This section reports calculated values of the mean nearest-neighbour distance and formation energy for 10 crystals of space group P6_3mc. All calculations were carried out in UPET at the PET-OMat-S level.

```
crystal,mean nearest-neighbour distance (Å),formation energy (eV/atom)
MgTe,2.82,-0.88
La7Pd3,3.02,-0.52
AlGa2P3,2.38,-0.49
ZnCdTe2,2.73,-0.45
NbSiC2,1.97,0.15
AlGa2Sb3,2.69,-0.14
AlGa2As3,2.49,-0.38
VSiC2,1.91,0.08
YAuSn,2.89,-0.85
AlGa2Bi3,2.80,0.07
```

The data suggest an inverse link between mean nearest-neighbour distance and formation energy, in the sense that a lower formation energy is mostly found together with a larger mean nearest-neighbour distance. A counterexample is provided by AlGa2Bi3 and AlGa2P3. The former has the larger mean nearest-neighbour distance, 2.80 Å as opposed to 2.38 Å, but the higher formation energy, 0.07 eV/atom as opposed to -0.49 eV/atom. The comparison between La7Pd3 and MgTe yields an additional exception, since La7Pd3 combines the larger mean nearest-neighbour distance (3.02 Å versus 2.82 Å) with a formation energy that is higher than that of MgTe (-0.52 eV/atom versus -0.88 eV/atom).